# Computed maximum atomic spin moments: crystals of space group P2/m

This table holds calculated maximum atomic spin moments of 10 crystals of space group P2/m. Method: PBEsol, program: GPAW. Structures had been relaxed with PBE before these calculations. The atomic mass column is taken from the chemical formula alone.

| crystal | max. spin moment of an atom (μB) | mean atomic mass (u) |
|---|---|---|
| FeNi2Pt | 2.83 | 92.1 |
| Fe2Ni4CuPt | 2.78 | 75.6 |
| CrCuWS4 | 2.09 | 61.1 |
| Mn2CoNi | 1.95 | 56.9 |
| FeMo3N4 | 2.54 | 50.0 |
| MnMo3N4 | 1.42 | 49.9 |
| NaCrTeS4 | 2.70 | 47.3 |
| Nb3VO8 | 1.73 | 38.1 |
| LiV2O4 | 1.43 | 24.7 |
| MnFeB8 | 0.53 | 19.7 |

Crystals with a larger maximum atomic spin moment mostly have a higher mean atomic mass as well. Compare NaCrTeS4 and Mn2CoNi: the maximum atomic spin moment is larger for NaCrTeS4 (2.70 μB, against 1.95 μB), but the mean atomic mass is lower (47.3 u, against 56.9 u). The 3 crystals that contain manganese have a mean maximum atomic spin moment of 1.30 μB, the others one of 2.30 μB.